Calculations with vdW-DF-cx in SIESTA gave maximum atomic spin moment, band gap and mean nearest-neighbour distance for 10 crystals that contain bromine. The table collects the results.

| crystal | structure | max. spin moment of an atom (μB) | band gap (eV) | mean nearest-neighbour distance (Å) |
|---|---|---|---|---|
| HfMnBr2O2 | Pmm2 | 4.39 | 1.7 | 2.2542 |
| MnIrBr6 | C2/c | 3.80 | 0.0 | 2.4792 |
| TiMnIr2Br12 | C2 | 4.34 | 0.5 | 2.5030 |
| ScVBr6 | P-31m | 1.85 | 0.0 | 2.5547 |
| ZrMnBr2O2 | Pmm2 | 4.38 | 1.4 | 2.2668 |
| VMoBr6 | P-31m | 1.84 | 0.0 | 2.5407 |
| TiMnBr2O2 | Pmm2 | 4.26 | 0.2 | 2.1659 |
| MnSnBr2O2 | Pmm2 | 4.26 | 0.0 | 2.2905 |
| TiIrBr6 | C2/c | 0.90 | 0.0 | 2.5068 |
| CrSBr | Pmmn | 2.86 | 0.2 | 2.4155 |

At 4.39 μB, HfMnBr2O2 has the largest maximum atomic spin moment in the table. At the other end stands TiIrBr6, with 0.90 μB. Crystals with a larger maximum atomic spin moment mostly have a larger band gap as well. The rule has exceptions. One exception is MnSnBr2O2. Its maximum atomic spin moment of 4.26 μB exceeds the 2.86 μB of CrSBr. Its band gap, 0.0 eV, is nevertheless smaller than the 0.2 eV of CrSBr.